# Calculated surface energy and mean nearest-neighbour distance for films that contain rhodium

Below are surface energy and mean nearest-neighbour distance of 7 films that contain rhodium. They come from MACE-MPA-0 calculations run in MACE 0.3.16.

| crystal | crystal structure | film | surface energy (J/m²) | mean nearest-neighbour distance (Å) |
|---|---|---|---|---|
| Rh2Ru5(100) | C2/m | 13.2 Å | 2.6 | 2.628 |
| Pd2Rh(100) | C2/m | 6.7 Å | 1.7 | 2.751 |
| CoPt2Rh(010) | C2/m | 4.0 Å | 2.1 | 2.575 |
| NiRhAs(100) | P4/nmm | 5.3 Å | 1.4 | 2.390 |
| Ga2RhRu(110) | Heusler | 4.2 Å | 1.6 | 2.617 |
| Al3NiPtRh(100) | Amm2 | 4.2 Å | 1.5 | 2.555 |
| CeRh2P2(100) | P4/nmm | 4.1 Å | 1.1 | 2.471 |

For the surface energy, CeRh2P2(100) marks the low end of the table and Rh2Ru5(100) the high end. Where the mean nearest-neighbour distance is larger, the surface energy is usually higher too.

One exception involves Pd2Rh(100) and Rh2Ru5(100). Of the two, Pd2Rh(100) has the larger mean nearest-neighbour distance, 2.751 Å to 2.628 Å. Its surface energy, at 1.7 J/m², is lower than the 2.6 J/m² of Rh2Ru5(100). Rh2Ru5(100) and Ga2RhRu(110) have nearly the same mean nearest-neighbour distance, 2.628 Å and 2.617 Å. Their surface energy differs clearly: 2.6 J/m² against 1.6 J/m².